Table entries give the maximum atomic spin moments for 6 crystals of space group R-3. These values come from HSE06 calculations carried out in VASP 6.6.1. Structural relaxation preceded these calculations and was done with PBEsol. The column of mean atomic masses is derived from the formula, not from the calculations.

| crystal | max. spin moment of an atom (μB) | mean atomic mass (u) |
|---|---|---|
| VAlO3 | 1.86 | 25.2 |
| La2AlFeO6 | 0.98 | 45.7 |
| CdFeC2O6 | 3.71 | 28.8 |
| CoSnO3 | 2.72 | 45.1 |
| Nd2AlGaO6 | 2.83 | 48.1 |
| MnSnO3 | 4.56 | 44.3 |

There is no discernible relation between the mean atomic mass and the maximum atomic spin moment in these data. The mean atomic mass hardly separates La2AlFeO6 (45.7 u) from CoSnO3 (45.1 u). The maximum atomic spin moment does, with 0.98 μB against 2.72 μB.